Data on density, formation energy and volume per atom for crystals of four elements

Listed below are 13 crystals of four elements with their density, formation energy and volume per atom, all calculated with SevenNet-0 in SevenNet.

```
crystal      structure  density (g/cm³)  formation energy (eV/atom)  volume per atom (Å³)
Hf3CoNiSi3        Amm2           10.018                      −0.883                  15.3
Al4CoNiIr2        Cmmm            9.888                      −0.804                  12.8
TiPb2BiO6        Fm-3m            8.780                      −1.607                  14.5
LiPd2BiO4       P4/nmm            7.554                      −1.051                  13.5
Hg4Te2SeS           Pm            7.359                      −0.161                  33.0
Zr2GeSnO8         Pmm2            6.083                      −2.341                  11.4
ZnCu2PbSe4       I-42m            5.988                      −0.335                  24.8
BaSr3Zr2O8        Amm2            5.151                      −3.084                  16.4
TiSnSO2         P4/mmm            5.116                      −1.695                  15.0
TiSi2SnO8         Pmmn            4.945                      −2.398                   9.8
LaYSc2O6         P-6m2            4.710                      −3.536                  14.6
LaSc5Al2O12         Cm            4.239                      −3.358                  11.9
Li2AlGaO4           Pc            3.347                      −2.416                  10.8
```

Crystals with a higher density mostly have a higher formation energy as well, though not without exceptions. Consider TiPb2BiO6 and ZnCu2PbSe4. Although the density of TiPb2BiO6 is higher (8.780 g/cm³ against 5.988 g/cm³), its formation energy is lower: −1.607 eV/atom against −0.335 eV/atom.